# Volume per atom and density for a set of crystals of space group P-4m2

Below are volume per atom and density of 10 crystals of space group P-4m2, calculated with PET-OMAD-S using UPET 0.3.1. The column of mean atomic mass is taken from the formulas alone. Some of these crystals exist only on paper, and calculations like these cannot show which ones can be made.

```
crystal     volume per atom (Å³)  density (g/cm³)  mean atomic mass (u)
LuScAu2Sn2                22.846             10.3                   142
AlGaIn2P4                 22.720              4.1                    56
CdGeAs2                   25.174              5.5                    84
Zr3NbO8                   10.884              6.3                    41
CsBaInP2                  40.409              3.7                    89
GaIn3Pt2                  20.601             10.8                   134
ScZnInC2                  15.089              5.5                    50
KBaInP2                   37.323              3.1                    71
InAgS2                    23.851              5.0                    72
RbBaInP2                  38.903              3.4                    80
```

At the top of the range in density stands GaIn3Pt2 with 10.8 g/cm³. At the bottom stands KBaInP2 with 3.1 g/cm³. As a rule, the entries with a larger volume per atom are those with a lower density.

LuScAu2Sn2 and ScZnInC2 go against this: LuScAu2Sn2 has the larger volume per atom of the two (22.846 Å³ against 15.089 Å³), yet its density is higher, 10.3 g/cm³ against 5.5 g/cm³. LuScAu2Sn2 has the larger volume per atom, yet it is denser than ScZnInC2 because its atoms are heavier on average, at 142 u against 50 u. Density is mean atomic mass over volume per atom, so the heavier atoms more than make up for the extra room. Another case runs against the tendency. The volume per atom of CdGeAs2 (25.174 Å³) is larger than that of AlGaIn2P4 (22.720 Å³), whereas the density of CdGeAs2 (5.5 g/cm³) is higher than the density of AlGaIn2P4 (4.1 g/cm³). Although the atoms of CdGeAs2 take up more room than those of AlGaIn2P4, their average mass is 84 u against 56 u. Since density is mean atomic mass divided by volume per atom, this difference in mass is what makes CdGeAs2 the denser crystal. In KBaInP2 3.1 g/cm³, RbBaInP2 3.4 g/cm³, CsBaInP2 3.7 g/cm³, only one element changes, going down a group, and the density increases every time. LuScAu2Sn2 and AlGaIn2P4 match closely in volume per atom (22.846 Å³, 22.720 Å³) and still differ clearly in density (10.3 g/cm³, 4.1 g/cm³). Averaged over the 4 crystals that contain phosphorus, the density is 3.6 g/cm³. The remaining crystals average 7.2 g/cm³.